Crystals of space group P-6 compared by formation energy and density

For 14 crystals of space group P-6, the table gives formation energy and density. The values come from PET-OMAD-S calculations that I run in UPET. Unlike the other columns, the mean atomic mass follows directly from the formula.

```
crystal      formation energy (eV/atom)  mean atomic mass (u)  density (g/cm³)
Y3AgTeSeS3                       -1.171                 75.26              3.5
Ti3Sn3N8                         -0.594                 43.70              4.8
V3In3N8                          -0.311                 43.52              4.9
Ti6GaSiB                         -0.583                 43.98              5.0
Zr3Sn3N8                         -0.630                 52.99              5.2
La3Mg3Ga2Tl                      -0.453                 92.61              6.0
Hf3Si3N8                         -1.269                 52.27              6.5
Ca3Hg3AsP2                       -0.634                 95.43              7.1
Hf3Sn3N8                         -0.676                 71.69              7.2
Hf3AsPS3                         -1.179                 92.19              7.9
TaNbN2                           -1.305                 75.47             11.1
Ta2NbN3                          -1.312                 82.80             12.2
TaWC2                            -0.028                 97.20             14.1
Pt6Si2Ge                         -0.580                144.36             16.4
```

Of all the crystals here, Pt6Si2Ge comes out with the highest density (16.4 g/cm³), while Y3AgTeSeS3 has the lowest (3.5 g/cm³). I see a tendency for the mean atomic mass to be higher in crystals whose density is higher.

Ti6GaSiB and Y3AgTeSeS3 go against this: Ti6GaSiB has the higher density (5.0 g/cm³ against 3.5 g/cm³), yet its mean atomic mass is lower, 43.98 u against 75.26 u. The lower density of Y3AgTeSeS3 comes from the room its atoms take up. They occupy 36.144 Å³ each, while those of Ti6GaSiB occupy 14.573 Å³, and this more than offsets the heavier atoms of Y3AgTeSeS3. The crystals that contain tantalum (3 of them) have a mean density of 12.5 g/cm³, the others one of 6.8 g/cm³.